Listed are 6 films with (11-20) faces together with their work function and density of states near the Fermi level. The numbers come from calculations with PBE, run in CP2K. The crystal structures were relaxed beforehand with PBEsol, a different method from the one used for the values here.

| crystal | crystal structure | film | work function (eV) | DOS within 0.2 eV of the Fermi level (states/eV per atom) |
|---|---|---|---|---|
| HfNbCN(11-20) | P3m1 | 7.7 Å | 3.795 | 0.6 |
| NiRuGe4(11-20) | R-3m | 8.1 Å | 4.612 | 0.5 |
| ZrTi2NbN4(11-20) | R3m | 7.7 Å | 3.088 | 0.5 |
| TaNbC2(11-20) | R-3m | 7.9 Å | 4.031 | 0.5 |
| Zr2CN(11-20) | R-3m | 4.9 Å | 3.340 | 0.4 |
| MoGeC2(11-20) | P3m1 | 8.0 Å | 4.546 | 0.3 |

The highest density of states near the Fermi level in the table belongs to HfNbCN(11-20), at 0.6 states/eV per atom. At the other end, MoGeC2(11-20) has the lowest density of states near the Fermi level, at 0.3 states/eV per atom. In this table the work function and the density of states near the Fermi level show no clear relation to each other. The 3 crystals that contain niobium have a mean density of states near the Fermi level of 0.5 states/eV per atom. The others average 0.4 states/eV per atom.